### Calculated work function and density of states near the Fermi level: films with (100) faces

The table below lists the work function and density of states near the Fermi level of 17 films with (100) faces, calculated with PBE in VASP.

```
crystal          crystal structure                     film  work function (eV)  DOS within 0.2 eV of the Fermi level (states/eV per atom)
Pt2Si(100)                  I4/mmm                    7.9 Å                5.18                                                        0.5
Ni4ReMo(100)                  C2/m                    7.6 Å                5.14                                                        1.1
Pd4S(100)                  P-42_1c                    5.2 Å                5.07                                                        1.1
NiPdB(100)                  Pmn2_1                    6.1 Å                4.88                                                        0.6
IrRu2(100)                    Immm                    5.4 Å                4.76                                                        1.3
Ta3NbWC5(100)                    –    9 Å, W at the surface                4.75                                                        0.4
GaIn2Te3(100)                 Immm                    8.7 Å                4.61                                                        0.5
PtGe2(100)                    Pnnm                    5.8 Å                4.49                                                        0.6
TiAl4(100)                    C2/m                    3.6 Å                4.42                                                        1.1
TiTaSiGe(100)               Pmn2_1                    5.2 Å                4.40                                                        0.9
Al4RuMo(100)                  Cmmm                    9.1 Å                4.34                                                        0.9
Ti2PdPt(100)                     –   9 Å, Pd at the surface                4.25                                                        1.3
Ta4NbC5(100)                     –   9 Å, Ta at the surface                4.19                                                        0.3
Ta6Al2Ga7(100)                   –  10 Å, Al at the surface                4.11                                                        0.6
MgW(100)                      Cmmm                   11.8 Å                3.61                                                        0.8
HfWMoSi2Ge(100)                  –   8 Å, Hf at the surface                3.17                                                        0.7
ZrHfN(100)                  Pmn2_1                    6.6 Å                3.15                                                        0.9
```

For these crystals, knowing the density of states near the Fermi level tells you little about the work function. Averaged over the 3 crystals that contain tungsten, the work function comes to 3.84 eV. The other crystals average 4.50 eV. With 5.18 eV, the work function of Pt2Si(100) is the largest in this table. The work function of ZrHfN(100), 3.15 eV, is the smallest.